# On the mean nearest-neighbour distance and formation energy of crystals that contain selenium

Below are the mean nearest-neighbour distance and formation energy of 11 crystals that contain selenium. All values were calculated with PET-OMat-S in UPET.

| crystal | structure | mean nearest-neighbour distance (Å) | formation energy (eV/atom) |
|---|---|---|---|
| CdW6SiSe6 | P-6 | 2.695 | -0.033 |
| NiPdTeSe | P3m1 | 2.614 | -0.256 |
| ZnCu3Se3S | Pm | 2.326 | -0.264 |
| Pd5Pt3Se8 | P1 | 2.462 | -0.320 |
| Zn7HgTe7Se | Pm | 2.652 | -0.442 |
| Ta4InTe4Se4 | F-43m | 2.627 | -0.560 |
| Zn2Cd3TeSe4 | Cm | 2.585 | -0.607 |
| Cd3Se2S | I-4m2 | 2.635 | -0.627 |
| MgZnPbSe3 | P3m1 | 2.622 | -0.735 |
| Mg2Cd4Se3S3 | P3m1 | 2.562 | -0.859 |
| Ti3SeS2 | P-6m2 | 2.501 | -1.350 |

The lowest formation energy in the table belonged to Ti3SeS2 (-1.350 eV/atom), the highest to CdW6SiSe6 (-0.033 eV/atom). No clear relation between formation energy and mean nearest-neighbour distance showed up in this table. Across the table, the 4 crystals that contain sulfur had a mean formation energy of -0.775 eV/atom, and the others one of -0.422 eV/atom.